This page collects calculated minimum direct gaps for 9 crystals that contain sulfur. The calculations were carried out in GPAW at the PBEsol+D3 level. Prior to these calculations, the structures were relaxed with HSE06+D3. No calculation is needed for the mean atomic mass, which is given by the formula.

| crystal | structure | minimum direct gap (eV) | mean atomic mass (u) |
|---|---|---|---|
| H4CSN2 | Pmc2_1 | 3.3 | 9.51 |
| CS2 | Pbcn | 3.3 | 25.38 |
| CS2 | Cmce | 3.4 | 25.38 |
| Mg2Al2Te2S3 | P-3m1 | 2.9 | 50.44 |
| GaS | R-3m | 1.6 | 50.89 |
| Mg2Ga2Te2S3 | P-3m1 | 2.0 | 59.94 |
| Ga8Se5S3 | P3m1 | 1.0 | 65.55 |
| Mg2In2Te2S3 | P-3m1 | 1.5 | 69.96 |
| Bi2S2O | P4/nmm | 0.9 | 99.62 |

For CS2 (Cmce), a minimum direct gap of 3.4 eV is calculated, which is the largest in the table. The smallest minimum direct gap is that of Bi2S2O, 0.9 eV. Minimum direct gap and mean atomic mass tend to run in opposite directions: where the minimum direct gap is larger, the mean atomic mass is mostly lower. This does not hold for every pair. CS2 (Cmce) has a larger minimum direct gap than H4CSN2 (3.4 eV against 3.3 eV), but a higher mean atomic mass (25.38 u against 9.51 u).